# Calculated band gap and electron affinity of films that contain aluminium

The table below lists the band gap and electron affinity of 11 films that contain aluminium, calculated with PBEsol in SIESTA. The crystal structures were relaxed beforehand with PBE.

\begin{tabular}{lrrrr}
\hline
crystal & crystal structure & film & band gap (eV) & electron affinity (eV) \\
\hline
AlIn2As2N(100) & Imm2 & 5.8 Å & 0.173 & 4.53 \\
AlGa2As3(11-20) & P3m1 & 6.1 Å & 0.338 & 4.80 \\
AlGa5P6(010) & Cm & 17.5 Å & 1.033 & 4.20 \\
AlGa2Sb3(11-20) & P3m1 & 4.4 Å & 1.178 & 3.68 \\
AlInCdO4(11-20) & R3m & 6.7 Å & 1.206 & 4.81 \\
Al4C3(10-11) & R-3m & 8.7 Å & 1.348 & 2.88 \\
GaAlAs2(11-20) & P3m1 & 10.1 Å & 1.369 & 3.87 \\
AlBN2(010) & Cm & 6.8 Å & 1.895 & 2.72 \\
GaAlN2(11-20) & P3m1 & 6.3 Å & 2.212 & 3.64 \\
AlGaWO6(100) & P-42\_1m & 4.6 Å & 2.374 & 5.20 \\
Al2O3(001) & C2/m & 11.0 Å & 2.646 & 4.06 \\
\hline
\end{tabular}

Within this set, the band gap does not follow the electron affinity in any recognizable way.